Below are calculated change in volume per atom and distance to the site's neighbours for 14 point defects in crystals that contain arsenic. The calculations used r2SCAN and ran in VASP.

| crystal | crystal structure | defect | change in volume (%) | mean distance to neighbours (Å) |
|---|---|---|---|---|
| Al4Sb3As | I-42m | 25% Pb | 9.13 | 2.95 |
| BaPd2As2 | P4/mmm | 25% Sb | 4.31 | 2.78 |
| BaZnAsF | P4/nmm | 25% Te | 4.19 | 2.82 |
| AlInSbAs | R3m | Pb-doped, cell of 32 atoms | 1.29 | 2.84 |
| Y4AsClO4 | P2/m | 12.5% N | 1.20 | 2.24 |
| CdAs2 | I4_122 | Se-doped, cell of 24 atoms | 1.16 | 2.69 |
| Al5InSb3As3 | P3m1 | Pb-doped, cell of 48 atoms | 0.99 | 2.77 |
| BaRh2As2 | I4/mmm | 10% Pt | 0.35 | 2.52 |
| Ga6Sb5As | Cm | Al-doped, cell of 36 atoms | 0.01 | 2.67 |
| AlIn3SbAsP2 | Pm | 8.33% Zn | -1.98 | 2.49 |
| Al5GaAs3P3 | P3m1 | O-doped, cell of 36 atoms | -2.04 | 2.24 |
| Al2AsP | Pm | 8.33% C | -2.20 | 2.00 |
| In3AsP2 | Cm | 16.7% Ru | -5.68 | 2.32 |
| B3Sb2As | P3m1 | 12.5% C | -7.14 | 1.73 |

At the top for distance to the site's neighbours stands Al4Sb3As with 25% Pb, with 2.95 Å. At the bottom stands B3Sb2As with 12.5% C, with 1.73 Å. The distance to the site's neighbours and the change in volume per atom tend to rise together. Where the distance to the site's neighbours is larger, the change in volume per atom is usually larger too. Not every crystal fits. Al-doped Ga6Sb5As has a larger distance to the site's neighbours than Y4AsClO4 with 12.5% N, 2.67 Å against 2.24 Å. Yet its change in volume per atom is smaller, 0.01 % against 1.20 %. A further case involves Pb-doped AlInSbAs and BaPd2As2 with 25% Sb. With a distance to the site's neighbours of 2.84 Å, Pb-doped AlInSbAs is ahead of BaPd2As2 with 25% Sb, which has 2.78 Å. But the change in volume per atom of Pb-doped AlInSbAs comes to 1.29 %, and that of BaPd2As2 with 25% Sb to 4.31 %. So the change in volume per atom of Pb-doped AlInSbAs is smaller.